## Table: mean nearest-neighbour distance, work function and surface energy of films with (101) faces

The following table covers 6 films with (101) faces. It shows their calculated mean nearest-neighbour distance, work function and surface energy, obtained with LDA in VASP.

```
crystal     crystal structure    film  mean nearest-neighbour distance (Å)  work function (eV)  surface energy (J/m²)
Ta2Ni(101)             I4/mcm   5.6 Å                                 2.49                4.45                   3.10
Mg2Ni(101)             I4/mcm   4.0 Å                                 2.43                3.73                   1.18
Fe2B(101)              I4/mcm   4.7 Å                                 2.02                4.85                   3.52
Hf2Si(101)             I4/mcm  10.0 Å                                 2.67                3.74                   2.48
CuO(101)             P4_2/mmc   5.0 Å                                 1.82                5.86                   0.79
NiCu(101)              P4/mmm  10.0 Å                                 2.42                5.38                   2.13
```

The work function is largest for CuO(101) (5.86 eV) and smallest for Mg2Ni(101) (3.73 eV). For most crystals here, the work function and the mean nearest-neighbour distance change in opposite directions. A larger work function usually comes with a smaller mean nearest-neighbour distance. Ta2Ni(101) and Mg2Ni(101) go against this tendency. Ta2Ni(101) has the larger work function of the two (4.45 eV and 3.73 eV), but its mean nearest-neighbour distance of 2.49 Å is larger than that of Mg2Ni(101), which is 2.43 Å.